## Calculated minimum optical phonon frequency, mean nearest-neighbour distance and maximum zone-centre phonon frequency without LO shift of crystals that contain hafnium

Calculations with PET-OMat-S in UPET provided the minimum optical phonon frequency, mean nearest-neighbour distance and maximum zone-centre phonon frequency without LO shift of 20 crystals that contain hafnium, which are listed in the table below.

```
crystal                min. optical phonon at Γ (cm⁻¹)  mean nearest-neighbour distance (Å)  max. phonon at Γ, no LO shift (cm⁻¹)
Hf2Ni (antifluorite)                             139.2                                 2.68                                 175.4
HfNbNi2 (P4/mmm)                                  92.7                                 2.69                                 197.2
HfSe (WC type)                                   209.0                                 2.72                                 210.8
HfTi5Sn4 (P4/m)                                   74.4                                 2.79                                 264.5
Hf3Ni4Si (Pm)                                     60.1                                 2.51                                 311.8
HfTi2Si3 (Cmmm)                                  -48.5                                 2.62                                 361.7
HfTaSi (Pnma)                                     86.5                                 2.65                                 390.5
Hf3NiSi4 (Pm)                                     88.1                                 2.48                                 417.3
ZrHf4N5 (R-3m)                                    76.3                                 2.26                                 513.4
Hf2CN (P4/mmm)                                   152.0                                 2.29                                 554.8
HfSn5O6 (P-6)                                    -56.1                                 2.30                                 616.6
Hf3Ti3Al2C4 (P-3m1)                               47.6                                 2.31                                 631.4
Zr2HfVO8 (Pmm2)                                 -101.7                                 2.04                                 662.9
Zr2HfVO8 (P-4m2)                                -104.5                                 2.04                                 663.4
HfTi2WO8 (Cmmm)                                 -289.1                                 2.00                                 732.9
HfVIr2O8 (C222)                                 -190.6                                 1.97                                 766.5
HfSi3Ge2C2 (R3m)                                  40.1                                 2.14                                 778.7
BaEuHf2O6 (P4/mmm)                               -65.8                                 2.25                                 786.6
HfSi5Ge3C3 (P3m1)                                -80.8                                 2.17                                 833.4
Hf4Ti2SiGeO16 (P-4m2)                             71.0                                 1.82                                 961.7
```

The table shows a tendency for the maximum zone-centre phonon frequency without LO shift to be lower in crystals whose mean nearest-neighbour distance is larger. The trend does not hold for HfSi5Ge3C3 and HfTi2WO8. Although the mean nearest-neighbour distance of HfSi5Ge3C3 is larger, at 2.17 Å compared with 2.00 Å, its maximum zone-centre phonon frequency without LO shift is higher: 833.4 cm⁻¹ against 732.9 cm⁻¹. BaEuHf2O6 and Zr2HfVO8 (Pmm2) form a further exception: the larger mean nearest-neighbour distance belongs to BaEuHf2O6 (2.25 Å compared with 2.04 Å), yet its maximum zone-centre phonon frequency without LO shift is higher (786.6 cm⁻¹ compared with 662.9 cm⁻¹). Imaginary phonon frequencies are listed in the table as negative values. Any such entry indicates that the structure, as given, is not stable.